Using the unnamed code with r2SCAN, we calculated the maximum atomic spin moment, gap between filled and empty levels and maximum shift of a host atom of 12 point defects in crystals that contain iron. The table summarises these values.

```
crystal,crystal structure,defect,max. spin moment of an atom (μB),gap between filled and empty levels (eV),max. shift of a host atom (Å)
BiFeO3,R3c,"Bi vacancy, cell of 39 atoms",3.7,0.000,0.36
FeNiSb,R3m,"Fe vacancy, cell of 23 atoms",3.3,0.000,0.09
LiLa2FeO6,R-3,"Li interstitial, cell of 41 atoms",2.4,0.000,0.52
Sr2FeO3,Immm,"Kr interstitial, cell of 31 atoms",3.5,0.077,2.46
FeS2,Pnnm,"Fe vacancy, cell of 47 atoms",0.6,0.219,0.08
CrFeO3,R-3,"Cr vacancy, cell of 39 atoms",3.8,0.257,0.21
TaFePb2O6,Fm-3m,"Fe-on-Ta antisite, cell of 40 atoms",4.0,0.287,0.09
CaFeSeO,Pnma,"Fe interstitial, cell of 33 atoms",3.3,0.452,0.89
KFeSe2,C2/c,"Se vacancy, cell of 31 atoms",3.4,1.026,0.40
CsFeS2,Immm,"O interstitial, cell of 33 atoms",3.3,1.111,0.28
FeSbO4,I-4m2,"O vacancy (next to 2 Fe and 1 Sb), cell of 35 atoms",3.8,1.167,0.18
FeBO3,R-3c,"B-on-Fe antisite, cell of 40 atoms",3.9,1.713,0.36
```

Knowing the maximum shift of a host atom of a crystal here tells us little about its maximum atomic spin moment.